### Calculated formation energy, density and mean nearest-neighbour distance for crystals that contain silicon

Calculations with SevenNet-0 in SevenNet were carried out for 7 crystals that contain silicon, and the resulting formation energy, density and mean nearest-neighbour distance are collected in the table. No calculation is needed for the mean atomic mass, which is fixed by the formula of each crystal.

| crystal | mean atomic mass (u) | formation energy (eV/atom) | density (g/cm³) | mean nearest-neighbour distance (Å) |
|---|---|---|---|---|
| AlRu2Si (P4/mmm) | 64 | -0.73 | 8.217 | 2.5546 |
| LaZrFe4Si4 (C2/m) | 57 | -0.66 | 6.318 | 2.3949 |
| La2AgSi3Ge3 (Amm2) | 76 | -0.34 | 5.783 | 2.6230 |
| NiRu3Si8 (Pm-3m) | 49 | -0.38 | 5.483 | 2.4213 |
| YInSiGeO7 (P1) | 38 | -2.46 | 4.697 | 1.7872 |
| ZrSi2C3 (P6_3mc) | 31 | -0.13 | 4.122 | 1.9325 |
| MgCdSi (I-4m2) | 55 | 0.25 | 4.037 | 2.7548 |

- Of all entries, AlRu2Si has the highest density, at 8.217 g/cm³, while MgCdSi has the lowest density, at 4.037 g/cm³.
- Where a crystal has a higher mean atomic mass than another, its density is in most cases higher as well.
- Exceptions exist, such as MgCdSi compared with YInSiGeO7. The mean atomic mass of MgCdSi (55 u) is higher than that of YInSiGeO7 (38 u), but its density (4.037 g/cm³) is lower than 4.697 g/cm³.
- For MgCdSi, the mean atomic mass is higher than for YInSiGeO7, yet the density is lower. This follows from the volumes per atom, 22.6 Å³ for MgCdSi against 13.4 Å³ for YInSiGeO7: density is mean atomic mass divided by volume per atom, and the volume ratio exceeds the mass ratio.